Listing of band gap, mean nearest-neighbour distance, electron affinity and surface energy for films that contain beryllium

Below are 13 films that contain beryllium with their band gap, mean nearest-neighbour distance, electron affinity and surface energy, each calculated in the unnamed code using PBEsol.

```
crystal            crystal structure    film  band gap (eV)  mean nearest-neighbour distance (Å)  electron affinity (eV)  surface energy (J/m²)
ZnBeS2(11-20)                    R3m   7.2 Å            3.0                                 2.11                     3.3                   0.52
Zn4BeTe2Se3(100)                Imm2   4.0 Å            2.1                                 2.36                     3.3                   0.31
BeCdHgSe3(11-20)                P3m1   6.1 Å            1.5                                 2.39                     4.2                   0.23
Zn2BeSe2S(11-20)                P3m1   7.6 Å            2.5                                 2.23                     3.4                   0.32
BeTe(110)                zinc blende  17.8 Å            1.5                                 2.40                     3.7                   0.52
BeSnAs2(110)                   I-42d   4.0 Å            0.7                                 2.29                     4.4                   0.70
MgBe2As2(11-20)                P-3m1  11.3 Å            0.8                                 2.33                     3.8                   0.81
Na2Be2O3(001)                 P2_1/c   7.4 Å            3.0                                 1.78                     1.7                   0.84
BeO(110)                    P4_2/mnm   4.9 Å            5.1                                 1.54                     2.2                   1.59
ZnBe2CdTe3Se(010)                 Cm  10.3 Å            1.9                                 2.38                     3.6                   0.37
ZnBeTe2(110)                   I-42d   6.2 Å            1.3                                 2.43                     4.0                   0.43
BeSnP2(110)                    I-42d   5.7 Å            0.2                                 2.22                     5.2                   1.04
BeAg2SnS4(100)                   I-4   5.6 Å            1.8                                 2.20                     3.7                   0.60
```

- At the top in band gap stands BeO(110) with 5.1 eV, at the bottom BeSnP2(110) with 0.2 eV.
- Across the table, electron affinities and band gaps mostly move in opposite directions.
- Exceptions exist, among them BeCdHgSe3(11-20) and MgBe2As2(11-20). The electron affinity of BeCdHgSe3(11-20) is larger (4.2 eV versus 3.8 eV), while its band gap is larger (1.5 eV versus 0.8 eV).
- The 3 crystals that contain tin have a mean band gap of 0.9 eV, the rest 2.3 eV.